**Table of Fermi velocity and density of states near the Fermi level for crystals of space group R-3m that contain phosphorus**

For 6 crystals of space group R-3m that contain phosphorus, the Fermi velocity and density of states near the Fermi level were calculated with LDA, using Quantum ESPRESSO 7.5, and are collected in the following table. The crystal structures had been relaxed with PBEsol before these calculations were made. No calculation was needed for the mean atomic mass, since it follows from the formula.

| crystal | mean atomic mass (u) | mean Fermi velocity (×10⁵ m/s) | DOS within 0.2 eV of the Fermi level (states/eV per atom) |
|---|---|---|---|
| Cu2PF | 44.3 | 5.8 | 0.3 |
| NbAgP2 | 65.7 | 3.5 | 0.4 |
| Co2PF | 42.0 | 2.7 | 0.7 |
| Ni2PF | 41.8 | 2.4 | 0.4 |
| Zn2PF | 45.2 | 5.6 | 0.2 |
| TaAgP2 | 87.7 | 3.9 | 0.4 |

The Fermi velocity is highest for Cu2PF (5.8 ×10⁵ m/s) and lowest for Ni2PF (2.4 ×10⁵ m/s). Where the density of states near the Fermi level is higher, the Fermi velocity is mostly lower. Against this tendency, Cu2PF has a higher density of states near the Fermi level than Zn2PF (0.3 states/eV per atom against 0.2 states/eV per atom) and still a higher Fermi velocity (5.8 ×10⁵ m/s against 5.6 ×10⁵ m/s).